## Calculated Fermi velocity and density of states near the Fermi level of elemental crystals

Below are 20 elemental crystals. Their Fermi velocity and density of states near the Fermi level were calculated using revTPSS as implemented in VASP 6.6.1.

| crystal | mean Fermi velocity (×10⁵ m/s) | DOS within 0.2 eV of the Fermi level (states/eV per atom) |
|---|---|---|
| V (hcp) | 3.223 | 1.71 |
| Ge (I4_1/amd) | 13.994 | 0.37 |
| Na (bcc) | 10.581 | 0.46 |
| Al (hcp) | 14.626 | 0.41 |
| W (fcc) | 4.842 | 1.26 |
| In (I4_1/amd) | 13.492 | 0.52 |
| Co (fcc) | 4.011 | 1.08 |
| Co (hcp) | 3.835 | 0.82 |
| Sr (P6_3/mmc) | 2.635 | 1.35 |
| Zr (fcc) | 4.951 | 1.44 |
| Os (hcp) | 7.987 | 0.57 |
| Sn (fcc) | 15.436 | 0.52 |
| Zr (bcc) | 4.144 | 1.75 |
| Ca (P6_3/mmc) | 3.122 | 1.29 |
| Ta (fcc) | 5.698 | 1.19 |
| Te (Pm-3m) | 16.242 | 0.55 |
| Nb (hcp) | 4.679 | 1.39 |
| Lu (fcc) | 3.571 | 1.45 |
| Cd (hcp) | 13.372 | 0.24 |
| Sn (I4_1/amd) | 13.196 | 0.46 |

The Fermi velocity generally runs against the density of states near the Fermi level: where one is higher, the other is usually lower. The tendency does not hold for Zr (fcc) against Co (hcp): the density of states near the Fermi level is higher for Zr (fcc) (1.44 states/eV per atom against 0.82 states/eV per atom), whereas its Fermi velocity is higher (4.951 ×10⁵ m/s against 3.835 ×10⁵ m/s). The highest density of states near the Fermi level belongs to Zr (bcc) (1.75 states/eV per atom), the lowest density of states near the Fermi level to Cd (0.24 states/eV per atom).